The following table collects the calculated elastic constant C33 and bulk modulus of 16 crystals of space group R3m. The calculations were carried out in CP2K at the LDA level.

```
crystal     C33 (GPa)  bulk modulus (GPa)
BP              18.51                  70
Ga4TeSe2S       31.94                  32
LaYGeI2         34.54                  28
InBiSb2Te6      49.34                  41
BiSbTe3         53.55                  42
GeSnTeSe        55.47                  46
SbAsSe3         57.33                  50
ZrTiPTe2        58.44                  54
ScSbSe3         62.28                  43
AlSbPN         138.67                  86
CrAgTeSe       161.55                  73
ScAlSb2O6      177.10                 110
AlBAs2         237.74                  93
Al2PN          280.46                 115
B2PN           633.27                 229
GaBN2          684.25                 255
```

With respect to the elastic constant C33, the extremes are GaBN2 at 684.25 GPa and BP at 18.51 GPa. A higher elastic constant C33 goes, as a rule, with a higher bulk modulus.

A counterexample is provided by BiSbTe3 and BP. The elastic constant C33 is 53.55 GPa for BiSbTe3 and 18.51 GPa for BP, so that of BiSbTe3 is higher. The bulk modulus is 42 GPa for BiSbTe3 and 70 GPa for BP, so that of BiSbTe3 is lower. Averaged over the 4 crystals that contain nitrogen, the elastic constant C33 is 434.16 GPa, compared with 83.15 GPa for the others.

The calculations do not show which of these crystals can actually be prepared. Some have been described only theoretically.